# Net spin moment per atom and volume per atom for a set of crystals that contain tin

The table lists the net spin moment per atom and volume per atom of 11 crystals that contain tin, as calculated with PBE+U in VASP 6.6.1. The mean atomic mass follows from the composition and is therefore not a calculated result.

```
crystal	mean atomic mass (u)	net moment per atom (μB)	volume per atom (Å³)
GdSn3Pb2 (P-42_1m)	154.63	1.26	42.30
Sr11Eu3Sn3P12 (R3)	74.05	0.72	28.02
CsNiSnO4 (P2_1)	53.47	0.00	20.07
K2Fe2Sn2O7 (P-1)	41.48	0.00	19.13
EuV6Sn6 (P6/mmm)	89.99	0.53	19.10
SrMn2Sn2O7 (Cmcm)	45.58	0.00	17.73
Cr2In6SnO8 (Immm)	61.15	0.47	17.54
Sr2CoSn2O7 (P-42_1m)	48.63	0.00	17.17
RbMnSn3O8 (Cm)	48.04	0.31	13.91
KVSn3O8 (Cm)	44.17	0.15	13.88
Ni2Sn2O7 (Fd-3m)	42.44	0.18	10.78
```

Crystals that contain oxygen, 8 in number, average 0.14 μB in net spin moment per atom, while the remaining crystals average 0.84 μB. A general tendency is observed for the mean atomic mass and the net spin moment per atom to rise together. One departure is seen for CsNiSnO4, whose mean atomic mass of 53.47 u is higher than the 42.44 u of Ni2Sn2O7, while its net spin moment per atom of 0.00 μB is smaller than the 0.18 μB of Ni2Sn2O7. These results do not indicate whether every crystal listed can be made, and some of the crystals exist only on paper.